Each row holds one of 16 films with (010) faces, with its minimum direct gap and electron affinity as calculated by PBE0@PBE in GPAW 26.7.0. The calculations start from structures already relaxed with r2SCAN.

| crystal | crystal structure | film | minimum direct gap (eV) | electron affinity (eV) |
|---|---|---|---|---|
| CaC2(010) | C2/c | 4.1 Å | 5.78 | 1.6 |
| Li5AlO4(010) | Pmmn | 12.8 Å | 5.41 | 1.1 |
| Ta2O5(010) | Cmmm | 19.5 Å | 4.50 | 3.7 |
| SnSiO4(010) | Cmmm | 12.9 Å | 4.22 | 4.8 |
| Al4As3P(010) | Cm | 7.9 Å | 3.15 | 3.2 |
| BiSI(010) | Pnma | 6.3 Å | 3.11 | 3.5 |
| Al2GaInSbAs3(010) | Cm | 8.3 Å | 2.58 | 3.4 |
| AlGaInAs3(010) | Imm2 | 8.2 Å | 2.52 | 3.4 |
| Cd2HgTe2S(010) | Imm2 | 6.7 Å | 2.40 | 3.6 |
| Pb3Se2S(010) | Immm | 12.1 Å | 2.40 | 2.8 |
| TlAgSe(010) | Pnma | 11.5 Å | 2.24 | 3.4 |
| Al3As2P(010) | Imm2 | 6.0 Å | 1.87 | 4.5 |
| Si2Ge3Sn(010) | Imm2 | 18.2 Å, H-capped | 1.76 | 3.0 |
| HgP4(010) | P2_1/c | 13.0 Å | 1.74 | 3.8 |
| Ge6TeSe5(010) | Cm | 17.8 Å | 1.58 | 3.8 |
| Mg3SnPb2Se6(010) | C2/m | 18.5 Å | 1.49 | 3.1 |

Knowing the minimum direct gap of a crystal here tells little about its electron affinity. The electron affinity ranges from 1.1 eV for Li5AlO4(010) to 4.8 eV for SnSiO4(010).